We calculated change in volume per atom and distance to the site's neighbours for 7 point defects in crystals that contain aluminium. The method was MACE-MPA-0+D3(BJ). The program was MACE. The results are listed below.

| crystal | crystal structure | defect | change in volume (%) | mean distance to neighbours (Å) |
|---|---|---|---|---|
| Al4Te2SeS | P3m1 | Sn-doped, cell of 32 atoms | 1.4 | 2.65 |
| Al2B3PN4 | Imm2 | 16.7% Si | 3.8 | 1.79 |
| AlGaBAs3 | C222_1 | Hg-doped, cell of 24 atoms | 6.5 | 2.56 |
| GaAlP2 | P3m1 | In-doped, cell of 36 atoms | 1.3 | 2.51 |
| AlIn2SbAs2 | P3m1 | 25% Mg, −1.6% biaxial strain in the (0001) plane | -0.4 | 2.61 |
| YAl3N4 | P3m1 | C-doped, cell of 32 atoms | 0.7 | 1.97 |
| AlGa2N3 | P3m1 | 25% Sn | 4.1 | 2.15 |

The change in volume per atom does not follow the distance to the site's neighbours in any clear way here. The distance to the site's neighbours ranges from 1.79 Å for Al2B3PN4 with 16.7% Si to 2.65 Å for Sn-doped Al4Te2SeS.